### Change in volume per atom and distance to the site's neighbours across a set of tantalum-doped crystals that contain oxygen

We have now calculated the change in volume per atom and distance to the site's neighbours for 9 tantalum-doped crystals that contain oxygen, using r2SCAN+D3(BJ)-ATM in the unnamed code, and the results are collected in the table.

```
crystal,crystal structure,defect,change in volume (%),mean distance to neighbours (Å)
LiNbO3,R-3,"Ta-doped, cell of 40 atoms",0.1,2.000
Ga2O3,C2/m,"Ta-doped, cell of 40 atoms",1.7,1.954
Sr2ZnMoO6,I4/m,"Ta-doped, cell of 40 atoms",0.3,1.974
SrTiO3,cubic perovskite,"Ta-doped, cell of 40 atoms",1.4,1.962
CaMoO4,I4_1/a,"Ta-doped, cell of 48 atoms",0.0,1.864
SrMoO4,I4_1/a,"Ta-doped, cell of 24 atoms",0.2,1.861
Ge2SnO6,C2,"Ta-doped, cell of 36 atoms",2.4,1.848
BaSrZr2O6,I-42m,"Ta-doped, cell of 40 atoms",-0.7,2.015
KNbO3,Amm2,"Ta-doped, cell of 40 atoms",-0.3,2.005
```

The change in volume per atom is largest for Ta-doped Ge2SnO6 and smallest for Ta-doped BaSrZr2O6, with values of 2.4 % and -0.7 %. Where the distance to the site's neighbours is larger, the change in volume per atom is usually smaller. Ta-doped Sr2ZnMoO6 and Ta-doped CaMoO4 go against this. The distance to the site's neighbours of Ta-doped Sr2ZnMoO6 is larger (1.974 Å versus 1.864 Å), but its change in volume per atom, 0.3 %, is larger than the 0.0 % of Ta-doped CaMoO4.